## Crystals of space group I-4m2: formation energy, effective hole mass, effective electron mass and band gap

This data set lists the formation energy, effective hole mass, effective electron mass and band gap of 15 crystals of space group I-4m2, all calculated with r2SCAN in VASP.

| crystal | formation energy (eV/atom) | hole mass (mₑ) | electron mass (mₑ) | band gap (eV) |
|---|---|---|---|---|
| KGaF4 | -2.891 | 3.794 | 0.66 | 6.1 |
| ZrHf2SiO8 | -3.484 | 2.742 | 0.62 | 4.7 |
| ScNbSi2O8 | -3.189 | 2.442 | 2.10 | 3.3 |
| ZrBN2Cl | -1.393 | 1.141 | 1.29 | 3.0 |
| La3Si2N3O4 | -2.481 | 1.057 | 0.50 | 1.4 |
| MgZn4O5 | -1.904 | 0.769 | 0.23 | 1.5 |
| Ga3B2N5 | -0.615 | 0.514 | 0.34 | 3.4 |
| Al2BAsP2 | -0.351 | 0.303 | 0.34 | 1.0 |
| BeCd2Te2Se | -0.550 | 0.270 | 0.14 | 1.4 |
| Cd5Te4Se | -0.594 | 0.219 | 0.09 | 1.0 |
| Ga2In3P5 | -0.403 | 0.203 | 0.10 | 1.3 |
| Al2GaSbAs2 | -0.412 | 0.196 | 0.20 | 1.3 |
| AlGaSbP | -0.356 | 0.183 | 0.13 | 0.7 |
| Ga2InAsP2 | -0.431 | 0.174 | 0.09 | 1.2 |
| AlIn2Sb2P | -0.259 | 0.122 | 0.06 | 0.6 |

Of all crystals in the table, AlIn2Sb2P has the highest formation energy (-0.259 eV/atom) and ZrHf2SiO8 the lowest (-3.484 eV/atom). Crystals with a higher formation energy mostly have a smaller effective hole mass, though not in every case. Al2BAsP2 and Ga2InAsP2 go against this tendency. The formation energy of Al2BAsP2 (-0.351 eV/atom) is higher than that of Ga2InAsP2 (-0.431 eV/atom), yet its effective hole mass (0.303 mₑ) is larger than the effective hole mass of Ga2InAsP2 (0.174 mₑ).